Calculated volume per atom, minimum direct gap and formation energy of crystals of space group R3

Listed below are the volume per atom, minimum direct gap and formation energy of 11 crystals of space group R3, each computed at the LDA level with VASP 6.6.1.

```
crystal	volume per atom (Å³)	minimum direct gap (eV)	formation energy (eV/atom)
Fe3RuC4	8.6	0.47	0.45
Os4Si3Ge	13.6	0.51	-0.27
Si5Ge2SnC4	14.1	0.71	0.28
TiPbBi2O6	14.3	2.17	-2.01
ZrPbBi2O6	15.1	2.25	-2.11
HfPbBi2O6	15.0	2.27	-2.15
KLiNb2O6	12.2	2.68	-2.77
Hf3Si3N8	11.2	2.70	-1.51
KLiTaNbO6	11.9	2.77	-2.95
Li2TaSbO6	10.2	3.62	-2.56
YSc2AlO6	10.8	4.53	-3.79
```

The formation energy was highest for Fe3RuC4 (0.45 eV/atom) and lowest for YSc2AlO6 (−3.79 eV/atom). In most cases, a larger minimum direct gap was accompanied by a lower formation energy.

For Hf3Si3N8 and ZrPbBi2O6, the relation was reversed: Hf3Si3N8 had the larger minimum direct gap (2.70 eV, compared with 2.25 eV), yet its formation energy (−1.51 eV/atom) was higher than that of ZrPbBi2O6 (−2.11 eV/atom). For the 7 crystals that contain oxygen, the formation energy averaged −2.62 eV/atom. The other crystals averaged −0.26 eV/atom.

With LDA, volumes usually come out slightly below measured values, and densities correspondingly slightly above.